Calculations with PET-OMat-S in UPET provided the density and mean nearest-neighbour distance of 11 crystals of space group Cmcm, which are listed in the table below. The mean atomic mass follows from the chemical formula, so it does not depend on the calculations.

| crystal | density (g/cm³) | mean atomic mass (u) | mean nearest-neighbour distance (Å) |
|---|---|---|---|
| KSn | 3.106 | 78.90 | 3.31 |
| CsNaCl2 | 2.907 | 56.70 | 2.95 |
| CaGa | 3.468 | 54.90 | 2.93 |
| Ga | 6.013 | 69.72 | 2.78 |
| TiAl2 | 3.489 | 33.94 | 2.73 |
| AgCl | 5.556 | 71.66 | 2.73 |
| AlW | 11.356 | 105.41 | 2.61 |
| AlCu2 | 6.762 | 51.36 | 2.55 |
| TiNi | 6.444 | 53.28 | 2.55 |
| Hf3Ni2Si3 | 10.027 | 92.14 | 2.46 |
| MnB | 6.562 | 32.87 | 1.98 |

Crystals with a higher density tend to have a smaller mean nearest-neighbour distance. The trend does not hold for AlW and MnB. Although the density of AlW is higher, at 11.356 g/cm³ compared with 6.562 g/cm³, its mean nearest-neighbour distance is larger: 2.61 Å against 1.98 Å.